Calculated formation energy and band gap of crystals that contain lead

Below are calculated values of the formation energy and band gap for 16 crystals that contain lead. The method is PBEsol, and the program is ABINIT 10.8.3.

```
crystal               formation energy (eV/atom)  band gap (eV)
Si2Ge3Pb2C (Amm2)                           0.35            0.0
SiSn2Pb (R3m)                               0.23            0.0
Mg2Pb (antifluorite)                       -0.09            0.0
SnPbSe2 (P4/mmm)                           -0.49            0.0
SnPbSe2 (R-3m)                             -0.49            0.0
PbSe (rock salt)                           -0.54            0.2
SnPb6S7 (R-3)                              -0.54            0.0
Pb2SO (Pmma)                               -0.62            0.0
MgPbSe2 (P3m1)                             -0.71            0.9
NbPb2BiO6 (Pmm2)                           -1.65            1.4
WPbO4 (I4_1/a)                             -1.95            3.2
HfTiSn2Pb4O12 (I4mm)                       -1.95            2.2
Li2Nb2PbO7 (I4/mmm)                        -2.38            1.6
BaSrTiPbO6 (Cm)                            -2.47            1.6
HfTiPb2O6 (Fm-3m)                          -2.48            2.4
HfTiPb2O6 (Pmm2)                           -2.49            2.3
```

The formation energy is highest for Si2Ge3Pb2C, with 0.35 eV/atom. It is lowest for HfTiPb2O6 (Pmm2), with -2.49 eV/atom. As a tendency, the band gap is smaller in crystals whose formation energy is higher. This does not hold for every pair. WPbO4 does not fit the pattern when set beside BaSrTiPbO6. Its formation energy is higher (-1.95 eV/atom against -2.47 eV/atom). Its band gap is larger (3.2 eV against 1.6 eV). The formation energy averages -2.00 eV/atom over the 8 crystals that contain oxygen. Over the rest it averages -0.29 eV/atom. Some of these crystals exist only on paper. Calculations like these do not show whether they can be made.